Listed below are 6 nickel-doped crystals with their distance to the site's neighbours and change in volume per atom. All values were computed with HSE12s using the unnamed plane-wave code.

| crystal | crystal structure | defect | mean distance to neighbours (Å) | change in volume (%) |
|---|---|---|---|---|
| Cu3Pt | Cu3Au type | Ni-doped, cell of 32 atoms | 2.581 | -1.1 |
| AlN | wurtzite | Ni-doped, cell of 72 atoms | 1.922 | 0.2 |
| PtMo3 | Pm-3n | Ni-doped, cell of 32 atoms | 2.696 | -0.8 |
| Ag3Pt | Cu3Au type | Ni-doped, cell of 32 atoms | 2.848 | -0.7 |
| TaAlCo2 | Heusler | Ni-doped, cell of 32 atoms | 2.613 | -0.8 |
| AlPd | CsCl type | Ni-doped, cell of 32 atoms | 2.558 | -1.0 |

Of the crystals listed, Ni-doped Ag3Pt has the largest distance to the site's neighbours (2.848 Å) and Ni-doped AlN the smallest (1.922 Å). The change in volume per atom does not follow the distance to the site's neighbours in any consistent way here. Mean distance to the site's neighbours: 2.708 Å for the 3 crystals that contain platinum, 2.364 Å for the rest.